### Mean nearest-neighbour distance, density, effective electron mass and band gap of crystals that contain oxygen

The following table gives calculated values of mean nearest-neighbour distance, density, effective electron mass and band gap for 10 crystals that contain oxygen. All calculations used PBE and were run in VASP 6.6.1.

| crystal | structure | mean nearest-neighbour distance (Å) | density (g/cm³) | electron mass (mₑ) | band gap (eV) |
|---|---|---|---|---|---|
| Li7AuO4 | R-3m | 1.8304 | 3.3 | 1.60 | 2.59 |
| GaBi3O6 | R3 | 2.1350 | 8.6 | 1.45 | 2.24 |
| K2La2Zr3O10 | I4/mmm | 2.1810 | 5.0 | 1.13 | 3.17 |
| KScHfSnO6 | Pm | 2.0816 | 5.6 | 0.46 | 2.54 |
| MgZn4SnO6 | Cm | 2.0045 | 5.2 | 0.40 | 0.60 |
| MgZn2O3 | P6_3mc | 1.9977 | 4.6 | 0.22 | 1.32 |
| Mg2ZnCdSn4O12 | Pm | 2.0672 | 6.3 | 0.21 | 1.37 |
| Zn5GeO6 | P3m1 | 2.0138 | 5.3 | 0.20 | 0.37 |
| Sr7CaSn8O24 | Pm-3m | 2.2216 | 6.0 | 0.18 | 1.01 |
| Ba2CaSn3O9 | P4/mmm | 2.2325 | 6.3 | 0.15 | 0.63 |

Of all entries, K2La2Zr3O10 has the largest band gap (3.17 eV) and Zn5GeO6 the smallest (0.37 eV). Crystals with a larger band gap tend to have a larger effective electron mass as well.

The trend does not hold for every pair. Mg2ZnCdSn4O12 has the larger band gap (1.37 eV against 0.60 eV), yet its effective electron mass is smaller than that of MgZn4SnO6 (0.21 mₑ against 0.40 mₑ). Split the table into the 4 crystals that contain zinc and the rest. The mean band gap is 0.92 eV for the first group and 2.03 eV for the second.